The following table gives the calculated bulk modulus, mean nearest-neighbour distance and Young's modulus for each of 10 crystals of space group R3m. All values were obtained with PBEsol in Quantum ESPRESSO.

| crystal | bulk modulus (GPa) | mean nearest-neighbour distance (Å) | Young's modulus (GPa) |
|---|---|---|---|
| BaCO3 | 48.0 | 1.58 | 61.6 |
| ZnGeN2 | 164.1 | 1.87 | 201.2 |
| GaAlN2 | 195.3 | 1.91 | 280.4 |
| HfSiGe4N8 | 233.1 | 1.93 | 309.4 |
| MgZnO2 | 132.9 | 1.97 | 113.9 |
| GaBAs2 | 92.7 | 2.17 | 157.5 |
| Al3In2As3P2 | 69.8 | 2.44 | 91.6 |
| Al4SbAs2P | 69.0 | 2.45 | 95.0 |
| ZnHgTeSe | 48.4 | 2.61 | 44.4 |
| GaHgSbTe | 46.5 | 2.68 | 54.5 |

Among these crystals, HfSiGe4N8 has the highest Young's modulus and ZnHgTeSe the lowest. On the whole, crystals with a higher bulk modulus also have a higher Young's modulus. Consider, as a counterexample, MgZnO2 and GaBAs2. The bulk modulus is 132.9 GPa for MgZnO2 and 92.7 GPa for GaBAs2, whereas the Young's modulus is 113.9 GPa and 157.5 GPa, so the Young's modulus of MgZnO2 is lower despite its higher bulk modulus. For the 3 crystals that contain nitrogen, the mean Young's modulus amounts to 263.7 GPa, compared with 88.4 GPa for the remainder of the table.